This table gathers calculated values of the surface energy and minimum direct gap for 11 films that contain mercury. All of them come from PBE calculations run in VASP.

```
crystal            crystal structure    film  surface energy (J/m²)  minimum direct gap (eV)
ZnHg4Se5(11-20)                  R3m   4.4 Å                  0.093                     1.29
Cd4HgS5(100)                   I-4m2   6.3 Å                  0.340                     1.44
Hg2TeSe(11-20)                  P3m1   4.6 Å                  0.047                     1.45
Mg2ZnHgTe4(11-20)                R3m  11.4 Å                  0.221                     1.36
HgCdSe2(11-20)                  P3m1   4.4 Å                  0.133                     1.71
HgZnTe2(11-20)                  P3m1   6.8 Å                  0.121                     1.43
HgSe(110)                zinc blende  11.1 Å                  0.140                     0.31
HgSnCO(11-20)                    R3m   3.6 Å                  0.486                     0.90
MgHgTeSe(11-20)                  R3m   6.7 Å                  0.237                     1.38
HgTe(110)                zinc blende   7.1 Å                  0.129                     0.70
ZnHg2SeS2(11-20)                P3m1   8.3 Å                  0.111                     1.00
```

Looking at the surface energy column, HgSnCO(11-20) stands at the top with 0.486 J/m², whereas Hg2TeSe(11-20), at 0.047 J/m², has the lowest surface energy of the table. The values for minimum direct gap and surface energy appear unrelated in this table.

Although the minimum direct gap of Cd4HgS5(100) (1.44 eV) is close to that of HgZnTe2(11-20) (1.43 eV), their surface energy differs clearly, at 0.340 J/m² against 0.121 J/m². For the 6 entries that contain selenium, the surface energy averages 0.127 J/m², compared with 0.259 J/m² for all other entries.